### Crystals that contain palladium, with calculated density of states near the Fermi level and Fermi velocity

Calculations with LDA (VWN) in FLEUR MaX-R8.1 gave the density of states near the Fermi level and Fermi velocity of 9 crystals that contain palladium, which are collected in the table. Before these calculations, the structures were relaxed with PBEsol, which is not the method used here. Unlike the other columns, the mean atomic mass was not calculated but derived from the formula.

```
crystal,structure,mean atomic mass (u),DOS within 0.2 eV of the Fermi level (states/eV per atom),mean Fermi velocity (×10⁵ m/s)
CuPdSn2,P-3m1,102,0.3,10.14
LiPd2Ge,Heusler,73,0.4,7.14
Ni2PdSn,Heusler,86,0.6,5.72
SrCdCuPd,F-43m,92,0.4,8.46
LiMgPdSn,F-43m,64,0.3,9.77
CoPd,P4/mmm,83,1.3,3.19
Fe2PdPt,Cmmm,103,0.7,4.18
Ni2Pd,CdI2 type,75,1.7,2.51
Pd2SiGe,P4/mmm,78,0.5,6.63
```

Of all entries, CuPdSn2 has the highest Fermi velocity (10.14 ×10⁵ m/s) and Ni2Pd the lowest (2.51 ×10⁵ m/s). In general, the density of states near the Fermi level is lower where the Fermi velocity is higher.